Computed values of minimum direct gaps for crystals that contain tin

The table below lists the minimum direct gaps of 14 crystals that contain tin, as calculated with HSE06@PBE in GPAW. The crystal structures used in these calculations had previously been relaxed with PBE. The mean atomic mass is not a result of the calculations but follows directly from the chemical formula.

```
crystal,structure,mean atomic mass (u),minimum direct gap (eV)
Si5GeSnC5,R3,32.7,3.024
K2MgSnO4,F-43m,35.7,3.323
Ca2SnO4,Pbam,37.6,4.324
SnO2,P6_222,50.2,3.553
GeSn2N4,I-42d,52.3,1.421
GeSnN2,Ima2,54.8,2.174
ZnGeSn2O4,Cm,54.9,2.640
HfSn3O8,Pmm2,55.2,2.970
SnClF,P4/nmm,57.7,3.936
Sn3N4,Fd-3m,58.9,1.210
SrSnO2,R3m,59.6,3.347
Mg6ZnSnSe8,C2/m,60.1,2.186
CsSnPbF5,Fmmm,69.2,4.361
Cs2SnPbBr3Cl3,Pm,93.8,1.944
```

Knowing the minimum direct gap of a crystal in the table gives little indication of its mean atomic mass. Among the crystals in the table, CsSnPbF5 has the largest minimum direct gap, at 4.361 eV, while Sn3N4 has the smallest, at 1.210 eV.